**A table of crystals with the spinel structure with their effective hole mass and band gap**

We calculated the effective hole mass and band gap of 10 crystals with the spinel structure with PBEsol in SIESTA 5.4.2, and the table collects the results.

| crystal | hole mass (mₑ) | band gap (eV) |
|---|---|---|
| ZnIn2S4 | 0.893 | 1.4 |
| ZnGa2S4 | 0.667 | 1.3 |
| ZnAl2S4 | 0.605 | 2.4 |
| Rb2WO4 | 2.774 | 4.5 |
| Na2WO4 | 4.211 | 5.0 |
| K2WO4 | 2.721 | 4.9 |
| Ag2WO4 | 2.096 | 1.5 |
| Ga2CdS4 | 0.672 | 1.5 |
| Lu2ZnS4 | 0.395 | 0.5 |
| Sc2ZnS4 | 0.404 | 0.4 |

A larger effective hole mass tends to go with a larger band gap in this table. The tendency does not hold for ZnIn2S4 and ZnAl2S4. Although ZnIn2S4 has the larger effective hole mass, 0.893 mₑ compared with 0.605 mₑ, its band gap of 1.4 eV is smaller than the 2.4 eV of ZnAl2S4. Replacing one element by the next one down its group raises the effective hole mass each time: ZnAl2S4 0.605 mₑ, ZnGa2S4 0.667 mₑ, ZnIn2S4 0.893 mₑ.